**Crystals that contain gallium and their Fermi velocity, mean nearest-neighbour distance and density**

We calculated Fermi velocity, mean nearest-neighbour distance and density for 12 crystals that contain gallium with PBE, using SIESTA 5.4.2, and put the results in the table below. The mean atomic mass is fixed by the formula alone and isn't an output of the calculations.

| crystal | mean Fermi velocity (×10⁵ m/s) | mean nearest-neighbour distance (Å) | mean atomic mass (u) | density (g/cm³) |
|---|---|---|---|---|
| GaAuO2 (P3m1) | 1.3 | 1.99 | 74.7 | 8.8 |
| GaAuS2 (P3m1) | 2.2 | 2.32 | 82.7 | 6.1 |
| BaGa2 (P6/mmm) | 3.0 | 2.94 | 92.3 | 5.2 |
| GaPt3 (Cu3Au type) | 3.4 | 2.79 | 163.7 | 17.7 |
| BaGaAg2 (R-3m) | 5.2 | 2.93 | 105.7 | 6.4 |
| GaSnPbH (P3m1) | 5.7 | 2.21 | 99.2 | 7.4 |
| GaIr2Sb (P-6m2) | 7.1 | 2.64 | 144.0 | 12.8 |
| AlGaSbN (Pmm2) | 7.3 | 2.17 | 58.1 | 5.0 |
| Ga2PdPt (P4/mmm) | 8.5 | 2.72 | 110.2 | 11.8 |
| GaInSb2 (R-3m) | 8.6 | 2.97 | 107.0 | 6.5 |
| MgGaAgPt (F-43m) | 10.1 | 2.79 | 99.2 | 9.8 |
| GaBi (CsCl type) | 11.2 | 3.25 | 139.4 | 8.7 |

In most cases, a crystal with a higher mean atomic mass also has a higher density. It doesn't hold for BaGaAg2 compared with GaAuO2. Its mean atomic mass is higher (105.7 u against 74.7 u), yet its density, at 6.4 g/cm³, is lower than that of GaAuO2, at 8.8 g/cm³. The volume per atom is 27.37 Å³ for BaGaAg2 and 14.08 Å³ for GaAuO2. Since density is mean atomic mass divided by volume per atom, the larger volume makes BaGaAg2 less dense, heavier atoms and all. The highest density in the table belongs to GaPt3, at 17.7 g/cm³, and the lowest to AlGaSbN, at 5.0 g/cm³.